Results for films with (001) faces that contain oxygen: ionisation energy, minimum direct gap and electron affinity

For 8 films with (001) faces that contain oxygen, the ionisation energy, minimum direct gap and electron affinity were computed at the revTPSS level in VASP 6.6.1 and are listed here. Before these calculations, all structures had already been relaxed with r2SCAN.

| crystal | crystal structure | film | ionisation energy (eV) | minimum direct gap (eV) | electron affinity (eV) |
|---|---|---|---|---|---|
| SiGeO4(001) | P-42_1m | 11.2 Å | 6.340 | 1.3 | 5.066 |
| SnO2(001) | P4_2/mnm | 8.0 Å | 6.332 | 0.7 | 5.625 |
| MgTi2O5(001) | Cmcm | 15.0 Å | 6.028 | 2.8 | 3.621 |
| CaMoO4(001) | I4_1/a | 11.3 Å | 7.370 | 3.5 | 3.902 |
| CsClO4(001) | F-43m | 8.1 Å | 7.108 | 6.0 | 1.096 |
| NaIO4(001) | I4_1/a | 11.7 Å | 8.305 | 2.5 | 5.801 |
| Ag4WO4(001) | I4/mmm | 9.7 Å | 5.210 | 1.4 | 3.761 |
| Al2O3(001) | C2/m | 10.9 Å | 6.561 | 3.0 | 3.541 |

There was a general trend in the table for the minimum direct gap to be smaller when the electron affinity was larger. An exception to this was found in CaMoO4(001) compared with MgTi2O5(001): 3.902 eV against 3.621 eV for the electron affinity, which is larger for CaMoO4(001), but 3.5 eV against 2.8 eV for the minimum direct gap, which is larger for CaMoO4(001).